### Data set of volume per atom, band gap and transverse speed of sound for crystals that contain chlorine

The volume per atom, band gap and transverse speed of sound given here for 8 crystals that contain chlorine were obtained by calculation, using optB88-vdW as implemented in CP2K.

| crystal | volume per atom (Å³) | band gap (eV) | transverse speed of sound (km/s) |
|---|---|---|---|
| Na2ClF (P4/mmm) | 18.24 | 5.253 | 3.06 |
| Pt2NCl (P-4m2) | 15.86 | 0.000 | 1.72 |
| CsSnICl2 (P4/mmm) | 40.16 | 0.646 | 1.55 |
| LiAgCl2 (R3m) | 23.76 | 2.254 | 1.11 |
| Na4ClF3 (Pm-3m) | 15.68 | 5.626 | 3.21 |
| CsSnI2Cl (P4/mmm) | 44.73 | 0.599 | 1.47 |
| KNbCl6 (F-43m) | 29.09 | 1.895 | 1.58 |
| CsRbICl (P4mm) | 47.45 | 4.021 | 1.23 |

Na4ClF3 has the highest transverse speed of sound in this set, 3.21 km/s, while LiAgCl2 has the lowest, 1.11 km/s. There is a tendency, with some exceptions, for the transverse speed of sound to be lower in crystals where the volume per atom is larger. Compare CsSnICl2 with LiAgCl2. Although CsSnICl2 has the larger volume per atom (40.16 Å³, against 23.76 Å³ for LiAgCl2), its transverse speed of sound of 1.55 km/s is higher than the 1.11 km/s of LiAgCl2. The mean transverse speed of sound is 1.42 km/s for the 3 crystals that contain iodine and 2.14 km/s for all the others.